Computed band gaps of crystals that contain phosphorus

For 7 crystals that contain phosphorus, the band gaps were calculated at the PBE+D3 level in ABINIT. The results are tabulated below. All calculations used structures previously relaxed at the PBE level. The mean atomic mass was not a result of the calculations. It followed from the chemical formula.

| crystal | band gap (eV) | mean atomic mass (u) |
|---|---|---|
| BaNa2MgP2O8 (P-3) | 5.083 | 28.4 |
| AlP (zinc blende) | 1.624 | 29.0 |
| Al2InP3 (Imm2) | 1.575 | 43.6 |
| AlGaIn2P4 (Pm) | 1.059 | 56.3 |
| MgSnP2 (P3m1) | 0.000 | 51.2 |
| CsP4F13 (I-4) | 4.627 | 28.0 |
| AlGaIn2As2P2 (Pm) | 0.448 | 67.3 |

The band gap ranged from 0.000 eV for MgSnP2 to 5.083 eV for BaNa2MgP2O8. A larger band gap mostly went together with a lower mean atomic mass. The trend did not hold for BaNa2MgP2O8 compared with CsP4F13. Although BaNa2MgP2O8 had the larger band gap (5.083 eV versus 4.627 eV), its mean atomic mass (28.4 u) was higher than that of CsP4F13 (28.0 u). The 4 crystals that contain aluminium had a mean band gap of 1.177 eV, the others one of 3.237 eV.